Calculated ionisation energy, layer spacing, minimum direct gap and interlayer binding energy for sheets that contain selenium

Below are 6 sheets that contain selenium, each with its ionisation energy, layer spacing, minimum direct gap and interlayer binding energy as calculated with LDA in VASP.

```
crystal                      form  ionisation energy (eV)  layer spacing (Å)  minimum direct gap (eV)  binding energy of the two layers (J/m²)
ZrSeS     turned 180°, Se over Zr                     5.9             5.9199                    1.101                                   0.1798
GaSe      turned 180°, Se over Se                     5.8             8.5456                    1.838                                   0.0660
MoSe2        parallel, Se over Se                     5.6             7.1219                    1.607                                   0.0806
PtSe2        parallel, Se over Pt                     5.4             5.5508                    1.057                                   0.1971
Sb2TeSe2     parallel, Se over Te                     5.3             9.4015                    0.395                                   0.3168
WSe2       turned 180°, Se over W                     5.2             6.4052                    1.685                                   0.2167
```

The minimum direct gap ranges from 0.395 eV for Sb2TeSe2 up to 1.838 eV for GaSe. Crystals with a larger minimum direct gap mostly have a lower interlayer binding energy. Compare WSe2 and ZrSeS. The minimum direct gap of WSe2 is larger, 1.685 eV against 1.101 eV, but its interlayer binding energy is higher: 0.2167 J/m² against 0.1798 J/m².